Computed distance to the site's neighbours and change in volume per atom of point defects in crystals that contain molybdenum

Here we have 7 point defects in crystals that contain molybdenum, and for each of them the distance to the site's neighbours and change in volume per atom as calculated with SevenNet-l3i5. The calculations were run in SevenNet 0.13.0.

```
crystal,crystal structure,defect,mean distance to neighbours (Å),change in volume (%)
Mo2C,P-31m,"B-doped, cell of 27 atoms",2.1515,0.376
Co6WMo,P-6m2,5.56% Ni,2.5519,-0.115
ScTaMo4,F-43m,6.25% W,2.6799,0.227
Al2Mo,P4/mmm,"W-doped, cell of 36 atoms",2.6945,0.163
Ru6WMo,P-6m2,5.56% Ag,2.7767,0.865
CrAlMo,I4mm,11.1% Si,2.7971,-0.769
OsMo3,Pm-3n,"Au-doped, cell of 32 atoms",2.8470,0.602
```

Of all the crystals listed, Au-doped OsMo3 has the largest distance to the site's neighbours (2.8470 Å) and B-doped Mo2C the smallest (2.1515 Å). The distance to the site's neighbours and the change in volume per atom do not appear to be connected in any evident way here. A close match in distance to the site's neighbours does not guarantee one in change in volume per atom. Ru6WMo with 5.56% Ag and CrAlMo with 11.1% Si, at 2.7767 Å and 2.7971 Å, have changes in volume per atom of 0.865 % and -0.769 %.